# Values of volume per atom and density for crystals of two elements

For 14 crystals of two elements, the volume per atom and density were computed with optPBE-vdW using VASP, and the results are given in the table. As a quantity determined by the formula, the mean atomic mass is not among the calculated results.

| crystal | structure | volume per atom (Å³) | mean atomic mass (u) | density (g/cm³) |
|---|---|---|---|---|
| InP | zinc blende | 26.8 | 73 | 4.5 |
| SnS2 | CdI2 type | 24.2 | 61 | 4.2 |
| TaSe2 | CdI2 type | 23.2 | 113 | 8.1 |
| BeTe | zinc blende | 23.1 | 68 | 4.9 |
| Au2Pb | cubic Laves | 22.6 | 200 | 14.7 |
| GaP | zinc blende | 21.1 | 50 | 4.0 |
| TaS2 | CdI2 type | 20.3 | 82 | 6.7 |
| InPd | CsCl type | 18.3 | 111 | 10.0 |
| Cu2O | Pn-3m | 13.5 | 48 | 5.9 |
| HfO2 | P4_2/mnm | 12.8 | 70 | 9.1 |
| HfO2 | rutile | 12.8 | 70 | 9.1 |
| WC | WC type | 10.7 | 98 | 15.3 |
| SiC | zinc blende | 10.6 | 20 | 3.1 |
| MgO2 | Pa-3 | 9.7 | 19 | 3.2 |

In most cases, a crystal with a higher density than another also has the higher mean atomic mass of the two. The tendency does not hold for HfO2 (P4_2/mnm) and TaS2: HfO2 (P4_2/mnm) has the higher density of the two, 9.1 g/cm³ against 6.7 g/cm³, but its mean atomic mass, 70 u, is lower than that of TaS2, 82 u. Although its atoms are heavier, TaS2 is the less dense of the two, because they take up more room: 20.3 Å³ per atom against 12.8 Å³ for HfO2 (P4_2/mnm). At 15.3 g/cm³, WC has the highest density in the table, and SiC, at 3.1 g/cm³, has the lowest.